8 crystals of three elements with their Fermi velocity and density of states near the Fermi level, calculated with HSE06 in the unnamed code. Crystal structures relaxed with r2SCAN before these calculations. The mean atomic mass is not a calculated result. It follows from the formula.

```
crystal            mean atomic mass (u)  mean Fermi velocity (×10⁵ m/s)  DOS within 0.2 eV of the Fermi level (states/eV per atom)
VMoN2 (P-6m2)                     43.73                           5.122                                                        0.4
TiPd2Sn (Heusler)                 94.85                           4.971                                                        0.4
WSiC2 (R3m)                       58.99                           4.156                                                        0.3
VSiC2 (R3m)                       25.76                           3.691                                                        0.3
LuPd2Sn (Heusler)                126.63                           7.343                                                        0.3
ScPd2Sn (Heusler)                 94.13                           6.758                                                        0.4
MoSiC2 (R3m)                      37.01                           4.126                                                        0.3
NbSiC2 (R3m)                      36.25                           3.930                                                        0.4
```

Where mean atomic mass is higher, Fermi velocity is mostly higher as well. TiPd2Sn and VMoN2 go against this. TiPd2Sn has the higher mean atomic mass (94.85 u against 43.73 u) but a lower Fermi velocity (4.971 ×10⁵ m/s against 5.122 ×10⁵ m/s). The 3 crystals that contain palladium have a mean Fermi velocity of 6.357 ×10⁵ m/s, the others 4.205 ×10⁵ m/s.